### Calculated density of states near the Fermi level, change in volume per atom and distance to the site's neighbours of point defects in crystals that contain aluminium

Each of the 7 point defects in crystals that contain aluminium in the table was calculated with rev-vdW-DF2 using CP2K 2026.2, and the columns give their density of states near the Fermi level, change in volume per atom and distance to the site's neighbours.

```
crystal	crystal structure	defect	DOS within 0.4 eV of the Fermi level (states/eV per atom)	change in volume (%)	mean distance to neighbours (Å)
Al2PtRu	Heusler	25% Ga	0.39	1.01	2.63
Hf3Nb2Al3	P6_3/mcm	25% Sc	0.83	1.52	2.81
Al2Ir	P4/mmm	Sn-doped, cell of 24 atoms	0.33	0.32	2.99
SrAl2InAs	P3m1	Sb-doped, cell of 30 atoms	0.37	1.61	2.89
LaAl2Ge2	P-3m1	Lu-doped, cell of 30 atoms	0.33	-1.81	3.02
Al5Mo	R-3c	12.5% W	0.25	-0.03	2.79
ZrAlMoN3	I4mm	6.67% S	0.39	3.43	2.44
```

The density of states near the Fermi level ranges from 0.25 states/eV per atom for Al5Mo with 12.5% W to 0.83 states/eV per atom for Hf3Nb2Al3 with 25% Sc. There is a general tendency in the table for the density of states near the Fermi level to be higher when the change in volume per atom is larger. An exception is found in Sb-doped SrAl2InAs and Al2PtRu with 25% Ga, where the crystal with the larger change in volume per atom, Sb-doped SrAl2InAs (1.61 % against 1.01 %), has the lower density of states near the Fermi level, 0.37 states/eV per atom against 0.39 states/eV per atom.